# Calculated distance to the site's neighbours, change in volume per atom and maximum gap near the Fermi level for point defects in crystals that contain titanium

The table lists distance to the site's neighbours, change in volume per atom and maximum gap near the Fermi level for 10 point defects in crystals that contain titanium, calculated with PBEsol in VASP 6.6.1.

| crystal | crystal structure | defect | mean distance to neighbours (Å) | change in volume (%) | max. gap near the Fermi level (eV) |
|---|---|---|---|---|---|
| TiO2 | I4_1/amd | 10% Nb, −1% biaxial strain in the (001) plane | 1.9662 | 0.966 | 2.4 |
| HfTi3O8 | C2/m | 16.7% Ga | 1.9970 | 0.227 | 1.9 |
| BaSrTi2O6 | I4mm | 16.7% N | 2.0132 | 1.290 | 0.5 |
| Sr2HfTiO6 | I4/m | Sn-doped, cell of 40 atoms | 2.0382 | 1.465 | 2.8 |
| TiSiO4 | Cmmm | Ag-doped, cell of 24 atoms | 2.0426 | 4.861 | 0.7 |
| SrTiO3 | cubic perovskite | 25% In | 2.0858 | 5.505 | 2.7 |
| Li4ZrTiO6 | C2 | 8.33% Mg | 2.1068 | 0.418 | 3.2 |
| BaTiO3 | Amm2 | 16.7% Cl | 2.4029 | 10.277 | 1.6 |
| TiCoSb | R3m | 12.5% Fe, −2% biaxial strain in the (111) plane | 2.4957 | 0.461 | 1.0 |
| BaTiSe3 | P3m1 | 5.56% As | 3.0165 | -0.101 | 0.4 |

Of all entries, BaTiO3 with 16.7% Cl has the largest change in volume per atom at 10.277 %, while BaTiSe3 with 5.56% As has the smallest at -0.101 %. No clear link between the change in volume per atom and the maximum gap near the Fermi level is visible here.